# Calculated lattice parameter a and formation energy for crystals of space group I4/mmm that contain oxygen

Each of the 9 crystals of space group I4/mmm that contain oxygen in the table has its lattice parameter a and formation energy listed, as calculated with SCAN in VASP 6.6.1.

| crystal | a (Å) | formation energy (eV/atom) |
|---|---|---|
| Hf3Nb2O10 | 3.55 | -3.277 |
| As2SeO2 | 3.57 | -0.518 |
| Sb2SeO2 | 3.77 | -0.908 |
| BaO2 | 3.81 | -2.183 |
| Bi2SeO2 | 3.89 | -0.927 |
| Ta2PbBi2O9 | 3.90 | -2.234 |
| BaTa2Bi2O9 | 3.93 | -2.555 |
| Sr4Sb2O | 4.98 | -1.769 |
| Ba4Sb2O | 5.27 | -1.738 |

For the lattice parameter a, the two ends of the table are Hf3Nb2O10 at 3.55 Å and Ba4Sb2O at 5.27 Å. We see no clear relation between the lattice parameter a and the formation energy here. A mean lattice parameter a of 4.67 Å holds for the 3 crystals that contain antimony, compared with 3.77 Å for the others.